### Computed mean nearest-neighbour distance and density across crystals that contain antimony

For 12 crystals that contain antimony I computed the mean nearest-neighbour distance and density with rev-vdW-DF2 in Quantum ESPRESSO 7.5, and the results are collected in the table below. Unlike the other columns, the mean atomic mass is simply worked out from the formula. Whether all of these crystals can actually be made is not something these calculations can answer, and some have so far existed only on paper.

```
crystal              mean nearest-neighbour distance (Å)  mean atomic mass (u)  density (g/cm³)
BSbN2 (Pmma)                                        1.62                    40             5.18
Sc3SbTe4Se2 (Pm)                                    2.80                    92             5.43
GaGe2SbSe5 (P3m1)                                   2.73                    81             5.75
In3GeSbSe7 (P3m1)                                   2.75                    91             5.94
Sb2TeSe2 (C2/m)                                     2.88                   106             6.03
SbAs3Te4Se2 (Pm)                                    2.84                   101             6.07
GeSb4Te4 (P-3m1)                                    3.00                   119             6.34
Bi2Sb2Te3S3 (Cm)                                    2.93                   114             6.49
BiSb3Te3Se3 (R3m)                                   2.98                   119             6.55
Ge2BiSb3Te8 (Pm)                                    2.99                   124             6.55
Bi2Sb2S3 (R-3m)                                     2.84                   108             6.55
GeBi2Sb2Se7 (P-3m1)                                 2.86                   107             6.57
```

The mean nearest-neighbour distance is largest for GeSb4Te4, at 3.00 Å, and smallest for BSbN2, at 1.62 Å. On the whole, a higher mean atomic mass goes along with a larger mean nearest-neighbour distance in this set. The trend breaks for Bi2Sb2S3 relative to Sb2TeSe2, where a higher mean atomic mass (108 u rather than 106 u) comes with a mean nearest-neighbour distance that is smaller, namely 2.84 Å rather than 2.88 Å.